Change in volume per atom and substitution energy of lead-doped crystals that contain antimony

The table lists the change in volume per atom and substitution energy of 13 lead-doped crystals that contain antimony. We calculate all values with PET-MAD-S 1.6 in UPET.

| crystal | crystal structure | defect | change in volume (%) | substitution energy (eV) |
|---|---|---|---|---|
| In2SbP | R3m | Pb-doped, cell of 28 atoms | 1.07 | 0.956 |
| Ni3Cu3Sb2 | P-4m2 | Pb-doped, cell of 32 atoms | 0.57 | 0.785 |
| Ga2InSb2As | P3m1 | Pb-doped, cell of 24 atoms | 3.21 | 0.824 |
| CuSbS2 | Pnma | Pb-doped, cell of 32 atoms | 1.21 | -0.571 |
| AlGaIn2Sb4 | P3m1 | Pb-doped, cell of 32 atoms | 0.90 | 0.849 |
| AlGa3SbAs3 | Amm2 | Pb-doped, cell of 32 atoms | 2.52 | 1.691 |
| Ti3Sb | Pm-3n | Pb-doped, cell of 32 atoms | 0.54 | 1.343 |
| La4Sb3 | I-43d | Pb-doped, cell of 28 atoms | 0.33 | 1.086 |
| GaInSb2 | Cm | Pb-doped, cell of 32 atoms | 2.21 | -0.103 |
| In6SbP5 | Pm | Pb-doped, cell of 24 atoms | 1.55 | 1.360 |
| Ga4SbAs2N | Pmm2 | Pb-doped, cell of 32 atoms | 2.80 | -0.026 |
| Bi2SbSe3 | P-3m1 | Pb-doped, cell of 24 atoms | 1.49 | -1.191 |
| MgNi2Sb | Heusler | Pb-doped, cell of 32 atoms | 0.77 | 0.824 |

For this set of crystals, knowing the substitution energy tells us little about the change in volume per atom. The highest substitution energy we find is that of Pb-doped AlGa3SbAs3, 1.691 eV, and the lowest substitution energy is that of Pb-doped Bi2SbSe3, -1.191 eV.

All defects here are neutral. Their energies refer to atoms exchanged with the pure elements.